Here, 14 crystals that contain lead are listed with their maximum zone-centre phonon frequency without LO shift and mean nearest-neighbour distance. Each value was computed with MACE-MPA-0 in MACE. These results do not prove that the crystals can be made. Some of the crystals exist only on paper.

| crystal | max. phonon at Γ, no LO shift (cm⁻¹) | mean nearest-neighbour distance (Å) |
|---|---|---|
| Al2SnPbO6 (I-42m) | 682.6 | 2.019 |
| TaAlPb2O6 (Pmm2) | 672.2 | 2.070 |
| CaRu2PbO6 (R3m) | 638.8 | 2.092 |
| NbPb2BiO6 (Pmm2) | 813.2 | 2.095 |
| ZrNbPb2O6 (Pmm2) | 619.9 | 2.109 |
| SrSn2PbO6 (Pmm2) | 694.2 | 2.172 |
| TaPb2BiO6 (Fm-3m) | 801.1 | 2.235 |
| HgOs4Pb (P-6m2) | 182.8 | 2.629 |
| Zn4PbTe4Se (R3m) | 183.6 | 2.675 |
| MgAg2Pb (P6_3/mmc) | 201.3 | 2.830 |
| Sr2Pb2As3Cl3 (Cm) | 197.4 | 2.873 |
| Pb2TeSe (P-4m2) | 116.8 | 3.022 |
| InPbBiTe4 (I-4m2) | 143.4 | 3.030 |
| Ba2PbP2 (P-4m2) | 199.2 | 3.155 |

When the maximum zone-centre phonon frequency without LO shift is higher, the mean nearest-neighbour distance is usually smaller. The trend does not hold for TaPb2BiO6 and CaRu2PbO6. TaPb2BiO6 has a maximum zone-centre phonon frequency without LO shift of 801.1 cm⁻¹, while CaRu2PbO6 has 638.8 cm⁻¹. However, TaPb2BiO6 has a mean nearest-neighbour distance of 2.235 Å, which is larger than the 2.092 Å of CaRu2PbO6. Likewise, NbPb2BiO6 and Al2SnPbO6 go against the tendency. The maximum zone-centre phonon frequency without LO shift is higher for NbPb2BiO6 (813.2 cm⁻¹) than for Al2SnPbO6 (682.6 cm⁻¹). The mean nearest-neighbour distance of NbPb2BiO6 (2.095 Å) is nevertheless larger than that of Al2SnPbO6 (2.019 Å). The mean maximum zone-centre phonon frequency without LO shift differs between two groups. It is 703.1 cm⁻¹ for the 7 crystals that contain oxygen. It is 174.9 cm⁻¹ for the others.